### Computed electron affinity, ionisation energy and minimum direct gap for films that contain germanium

Here are the electron affinity, ionisation energy and minimum direct gap of 10 films that contain germanium, as obtained from PBE calculations with Quantum ESPRESSO. These runs start from structures that had already been relaxed with PBEsol.

```
crystal            crystal structure                     film  electron affinity (eV)  ionisation energy (eV)  minimum direct gap (eV)
GeSnO4(010)                     Cmmm                    6.6 Å                     6.3                     7.7                     1.39
SiGeO4(001)                   P2_1/c                    7.0 Å                     4.1                     7.1                     2.99
GeSn(110)                zinc blende         10.8 Å, H-capped                     3.9                     4.4                     0.55
Ge3S2O4(101)                       –    7 Å, S at the surface                     5.2                     6.2                     1.14
Si2Ge2AsN3O2(100)                  –  10 Å, As at the surface                     3.8                     5.3                     1.46
SiGe(100)                       Pmma          9.8 Å, H-capped                     3.4                     4.5                     1.13
ZrGeO4(100)                    I-4m2                    3.8 Å                     4.4                     7.7                     3.41
HgGeSe2(100)                  Pmn2_1                    3.9 Å                     5.2                     5.5                     0.59
SiGe2Sn(11-20)                   R3m          4.1 Å, H-capped                     3.1                     5.0                     2.01
MgGeN2(11-20)                   P3m1                   11.2 Å                     4.0                     4.8                     0.73
```

There is a tendency for the electron affinity to be larger where the ionisation energy is higher. SiGe2Sn(11-20) and GeSn(110) go against this: the ionisation energy of SiGe2Sn(11-20) is higher (5.0 eV against 4.4 eV), yet its electron affinity is smaller (3.1 eV against 3.9 eV). A further exception is SiGeO4(001) compared with HgGeSe2(100). Its ionisation energy is higher (7.1 eV vs. 5.5 eV), while its electron affinity is smaller (4.1 eV vs. 5.2 eV).